Using r2SCAN in the unnamed code, we computed the volume per atom and basal-plane product of resistivity and mean free path of 12 crystals that contain nickel. The table summarizes these results.

| crystal | volume per atom (Å³) | basal-plane product of resistivity and mean free path (×10⁻¹⁶ Ω m²) |
|---|---|---|
| LaNi2B2C (I4/mmm) | 11.633 | 10.3 |
| NiIr (R-3m) | 12.563 | 4.5 |
| InNi3 (I4/mmm) | 12.598 | 11.7 |
| NiCu2Ag (P4mm) | 12.610 | 8.5 |
| CoNiSi4 (P4/mmm) | 12.649 | 14.0 |
| Al3NiCuRu (P4mm) | 12.704 | 9.9 |
| Al3NiRu2 (P-3m1) | 12.722 | 13.7 |
| NbNiGe (P6_3mc) | 14.455 | 79.5 |
| Hf2Al3Ni (R-3m) | 16.089 | 15.9 |
| SrNiGe3 (I4mm) | 18.986 | 14.3 |
| In3NiAg (P3m1) | 19.839 | 15.6 |
| NiTeSe (P3m1) | 20.693 | 17.0 |

NiTeSe has the largest volume per atom in the table, at 20.693 Å³. LaNi2B2C has the smallest, at 11.633 Å³. In most cases, the crystals with a larger basal-plane product of resistivity and mean free path also have a larger volume per atom. An exception appears for NbNiGe and In3NiAg. Their basal-plane products of resistivity and mean free path are 79.5 ×10⁻¹⁶ Ω m² and 15.6 ×10⁻¹⁶ Ω m², so the basal-plane product of resistivity and mean free path of NbNiGe is larger. Their volumes per atom are 14.455 Å³ and 19.839 Å³, so the volume per atom of NbNiGe is smaller. Consider Hf2Al3Ni and In3NiAg. Their basal-plane products of resistivity and mean free path are close (15.9 ×10⁻¹⁶ Ω m² and 15.6 ×10⁻¹⁶ Ω m²). Their volumes per atom are clearly different (16.089 Å³ and 19.839 Å³).